All values in the table are calculated. They cover the surface energy, electron affinity, net spin moment per atom and ionisation energy of 7 films that contain nickel and come from r2SCAN runs in VASP.

```json
[
  {"crystal": "NbNiO4(001)", "crystal structure": "P2/c", "film": "9.9 Å", "surface energy (J/m²)": 1.2, "electron affinity (eV)": 7.08, "net moment per atom (μB)": 0.167, "ionisation energy (eV)": 7.61},
  {"crystal": "KMgNiIO6(11-20)", "crystal structure": "P312", "film": "5.2 Å", "surface energy (J/m²)": 0.9, "electron affinity (eV)": 5.69, "net moment per atom (μB)": 0.200, "ionisation energy (eV)": 6.19},
  {"crystal": "NiAsO4(110)", "crystal structure": "I4_1md", "film": "13.2 Å", "surface energy (J/m²)": 0.8, "electron affinity (eV)": 7.46, "net moment per atom (μB)": 0.167, "ionisation energy (eV)": 7.61},
  {"crystal": "BaNiF4(010)", "crystal structure": "Cmc2_1", "film": "21.6 Å", "surface energy (J/m²)": 0.4, "electron affinity (eV)": 4.04, "net moment per atom (μB)": 0.333, "ionisation energy (eV)": 6.52},
  {"crystal": "MnNiF6(11-20)", "crystal structure": "R-3", "film": "12.4 Å", "surface energy (J/m²)": 1.2, "electron affinity (eV)": 8.28, "net moment per atom (μB)": 0.625, "ionisation energy (eV)": 8.39},
  {"crystal": "Mg4NiO5(100)", "crystal structure": "C2/m", "film": "17.1 Å", "surface energy (J/m²)": 3.5, "electron affinity (eV)": 4.35, "net moment per atom (μB)": 0.200, "ionisation energy (eV)": 4.36},
  {"crystal": "NaNiO2(100)", "crystal structure": "C2/m", "film": "10.1 Å", "surface energy (J/m²)": 1.3, "electron affinity (eV)": 5.60, "net moment per atom (μB)": 0.251, "ionisation energy (eV)": 5.84}
]
```

The values give no clear sign that electron affinity and net spin moment per atom are connected in this set.